Crystals that contain tungsten, calculated maximum zone-centre phonon frequency without LO shift, volume per atom and minimum optical phonon frequency

This table covers 15 crystals that contain tungsten. Listed are maximum zone-centre phonon frequency without LO shift, volume per atom and minimum optical phonon frequency, calculated at the PET-MAD-S 1.6 level with UPET. The mean atomic mass needs no calculation. It is fixed by the formula.

<table>
<tr><th>crystal</th><th>structure</th><th>max. phonon at Γ, no LO shift (cm⁻¹)</th><th>mean atomic mass (u)</th><th>volume per atom (Å³)</th><th>min. optical phonon at Γ (cm⁻¹)</th></tr>
<tr><td>Ta5W3</td><td>P2/m</td><td>157.4</td><td>182.0</td><td>17.1</td><td>101.0</td></tr>
<tr><td>TaWMo2</td><td>Heusler</td><td>215.4</td><td>139.2</td><td>16.3</td><td>144.4</td></tr>
<tr><td>Ti2W3</td><td>C2/m</td><td>259.9</td><td>129.5</td><td>16.0</td><td>106.8</td></tr>
<tr><td>TiW4</td><td>Fmmm</td><td>215.8</td><td>156.6</td><td>16.0</td><td>62.8</td></tr>
<tr><td>WMo3</td><td>Immm</td><td>224.7</td><td>117.9</td><td>15.9</td><td>110.5</td></tr>
<tr><td>TaVW2</td><td>Pmmm</td><td>259.8</td><td>149.9</td><td>15.8</td><td>134.7</td></tr>
<tr><td>InRu2W</td><td>Heusler</td><td>202.9</td><td>125.2</td><td>15.5</td><td>117.7</td></tr>
<tr><td>TaAl6W</td><td>P4/mmm</td><td>380.6</td><td>65.8</td><td>15.2</td><td>100.1</td></tr>
<tr><td>BaW2O6</td><td>C2/m</td><td>765.0</td><td>66.8</td><td>15.2</td><td>83.6</td></tr>
<tr><td>HfWSi4</td><td>C2/m</td><td>361.3</td><td>79.1</td><td>14.7</td><td>143.5</td></tr>
<tr><td>IrWGe2</td><td>Heusler</td><td>206.4</td><td>130.3</td><td>14.5</td><td>121.7</td></tr>
<tr><td>WTeO6</td><td>Pmm2</td><td>955.1</td><td>50.9</td><td>13.7</td><td>-182.5</td></tr>
<tr><td>Al2W4CN</td><td>P-3m1</td><td>705.0</td><td>101.9</td><td>12.8</td><td>50.3</td></tr>
<tr><td>HfNbW4C6</td><td>P3m1</td><td>677.1</td><td>89.9</td><td>10.8</td><td>53.7</td></tr>
<tr><td>NbW2CN2</td><td>P-6m2</td><td>549.4</td><td>83.4</td><td>10.5</td><td>119.7</td></tr>
</table>

At the top of the volume per atom range is Ta5W3 with 17.1 Å³. At the bottom is NbW2CN2 with 10.5 Å³. The table shows a tendency for mean atomic mass to be higher where volume per atom is larger. TaAl6W and Al2W4CN run against this tendency. TaAl6W has the larger volume per atom, 15.2 Å³ against 12.8 Å³, yet its mean atomic mass is lower: 65.8 u against 101.9 u. The 3 crystals that contain carbon have a mean volume per atom of 11.4 Å³. The others average 15.5 Å³. Imaginary phonon frequencies appear in the table with a negative sign. One such frequency is enough to show that this form of the structure is not stable.